Crystals that contain antimony: density and mean nearest-neighbour distance

Calculated density and mean nearest-neighbour distance of 15 crystals that contain antimony. Method MACE-MPA-0+D3(BJ), program MACE 0.3.16.

```
crystal              density (g/cm³)  mean nearest-neighbour distance (Å)
TaNb3Sb4 (Pmm2)                 9.43                               2.7785
Bi3SbTe6 (R-3m)                 7.54                               3.0727
LiInBi7SbTe14 (Pm)              7.48                               3.0389
BiSbTe3 (P2_1/m)                7.22                               3.0402
BiSbTe3 (C2/m)                  7.22                               3.0507
GaIn4Sb3As2 (Cm)                5.60                               2.6381
GaIn3Sb2As2 (P-4m2)             5.55                               2.6630
Ga4Sb3As (R3m)                  5.48                               2.5766
Ga3Sb2As (I-4m2)                5.47                               2.5683
Sb2SeSI2 (Pmn2_1)               5.44                               2.7599
AlGaIn2Sb3As (Pmm2)             5.32                               2.6170
Al4Sb3As (P-43m)                4.19                               2.5469
Al5SbAs4 (R3m)                  3.89                               2.4652
K5NaSb2O8 (P2)                  3.81                               2.2150
Al2SbP (P-4m2)                  3.57                               2.4495
```

Density ranges from 3.57 g/cm³ for Al2SbP to 9.43 g/cm³ for TaNb3Sb4. Mostly, a crystal with a larger mean nearest-neighbour distance also has a higher density.

Against the trend, BiSbTe3 (C2/m) has a larger mean nearest-neighbour distance than TaNb3Sb4, 3.0507 Å against 2.7785 Å, while its density of 7.22 g/cm³ is lower than the 9.43 g/cm³ of TaNb3Sb4. Sb2SeSI2 and GaIn4Sb3As2 are a further exception: Sb2SeSI2 has the larger mean nearest-neighbour distance (2.7599 Å against 2.6381 Å), yet its density is lower (5.44 g/cm³ against 5.60 g/cm³). 4 crystals contain aluminium. Their mean density is 4.24 g/cm³, that of the others 6.39 g/cm³. Despite close mean nearest-neighbour distance values of 2.7785 Å and 2.7599 Å, TaNb3Sb4 and Sb2SeSI2 differ clearly in density: 9.43 g/cm³ and 5.44 g/cm³.